**Results for crystals of space group P-62m that contain phosphorus: density and lattice parameter a**

For 11 crystals of space group P-62m that contain phosphorus, the table gives the density and lattice parameter a. These are calculated values, obtained with PBEsol in GPAW. The mean atomic mass is included for reference and follows from the formula, not from any calculation.

```
crystal,density (g/cm³),a (Å),mean atomic mass (u)
Zr3P2S3,4.7,7.0618,54.0
Ca3Ag3AsP2,5.4,6.9879,64.5
CaAgP,5.2,6.9314,59.6
BaLiP,3.9,7.5904,58.4
HfRuP,11.7,6.3788,103.5
SrP,3.6,8.0087,59.3
TiRuP,7.4,6.2063,60.0
CrNiP,6.9,6.0224,47.2
TiOsP,10.9,6.2121,89.7
RbK2Ti3P3Br6,3.5,7.2267,58.6
ZrRuP,8.3,6.4099,74.4
```

Of all the crystals listed, SrP has the largest lattice parameter a (8.0087 Å) and CrNiP the smallest (6.0224 Å). The density and the lattice parameter a tend to move in opposite directions, so a higher density usually comes with a smaller lattice parameter a. One exception is HfRuP, with a density of 11.7 g/cm³ and a lattice parameter a of 6.3788 Å, compared with CrNiP, with a density of 6.9 g/cm³ and a lattice parameter a of 6.0224 Å. Its density is higher, but its lattice parameter a is larger. Averaged over the 3 crystals that contain ruthenium, the lattice parameter a is 6.3317 Å. For the rest of the table it is 7.0052 Å.